The substitution energy and density of states near the Fermi level of point defects in crystals that contain tantalum from calculation

Each row of the table is one of 14 point defects in crystals that contain tantalum. The columns give the substitution energy and density of states near the Fermi level. All entries were obtained with r2SCAN in VASP.

```
crystal    crystal structure                      defect  substitution energy (eV)  DOS within 0.4 eV of the Fermi level (states/eV per atom)
TaC                rock salt  Ir-doped, cell of 32 atoms                      4.50                                                       0.33
Ta                       bcc  Hf-doped, cell of 32 atoms                      0.41                                                       1.27
TiTaSi4                 Amm2  Zr-doped, cell of 30 atoms                     -0.02                                                       0.38
TaPd3                 I4/mmm  Ag-doped, cell of 36 atoms                      1.21                                                       0.38
Sr2TiTaO6             P4/mmm  Sn-doped, cell of 40 atoms                      5.70                                                       0.21
ZrTa4C5                 C2/m  Mo-doped, cell of 30 atoms                      1.53                                                       0.27
TaAl3                   Cmmm   W-doped, cell of 36 atoms                      0.64                                                       0.45
TaW2C                   R-3m  Al-doped, cell of 28 atoms                     -0.51                                                       0.45
Ta5NbN3                   Cm   O-doped, cell of 27 atoms                     -0.35                                                       0.38
TaNbC2                  R-3m   W-doped, cell of 32 atoms                      1.87                                                       0.33
HfTa4C5                 R-3m  Zr-doped, cell of 40 atoms                      0.24                                                       0.27
Zr5TaGe4                P4/m  In-doped, cell of 30 atoms                      1.87                                                       0.62
TiTaAl6               P4/mmm  Sn-doped, cell of 32 atoms                      0.82                                                       0.26
TaN                  WC type   V-doped, cell of 36 atoms                      0.18                                                       0.05
```

Hf-doped Ta has the highest density of states near the Fermi level of the table, 1.27 states/eV per atom. V-doped TaN has the lowest, 0.05 states/eV per atom. In this table, the density of states near the Fermi level does not follow the substitution energy in any clear way.

The defect energies assume neutral defects. Atoms added or removed are exchanged with the pure elements.